Here are 18 crystals that contain tin with their density and elastic constant C11. Every value was computed with MACE-MPA-0, and the runs were done in MACE.

| crystal | structure | density (g/cm³) | C11 (GPa) |
|---|---|---|---|
| Cs2SnPbCl6 | P4/mmm | 3.6 | 49 |
| AgAu2Sn | P-6m2 | 11.4 | 66 |
| GaAu2Sn2Sb | P-4m2 | 9.1 | 79 |
| BeCdSn2As4 | I-42m | 5.3 | 80 |
| GeSn | wurtzite | 5.5 | 82 |
| SrSnO2 | R3m | 5.2 | 84 |
| Al4Sn | I4/mmm | 4.0 | 88 |
| CoAu2Sn | Heusler | 13.4 | 97 |
| GeSn2C | R3m | 6.0 | 106 |
| Si7Ge8Sn | F-43m | 4.1 | 106 |
| Zn2CdSnO4 | P3m1 | 6.0 | 115 |
| Be2SiSnP4 | I-4 | 3.3 | 118 |
| Ge9Sn | R3m | 5.2 | 120 |
| LiNi2Sn | Heusler | 7.5 | 126 |
| CuSnO2 | P4/nmm | 5.4 | 136 |
| SrAl2SnO6 | P-3m1 | 4.8 | 165 |
| ZrNi2Sn | P6_3/mmc | 8.5 | 278 |
| Mg2TiSnO6 | R3 | 4.6 | 287 |

The density does not follow the elastic constant C11 in any obvious way here. At the top of the range, the density of CoAu2Sn is highest, at 13.4 g/cm³. At the bottom sits Be2SiSnP4, with 3.3 g/cm³.

The calculations cover every crystal listed, but they don't show whether each one can be made, and some exist only on paper so far.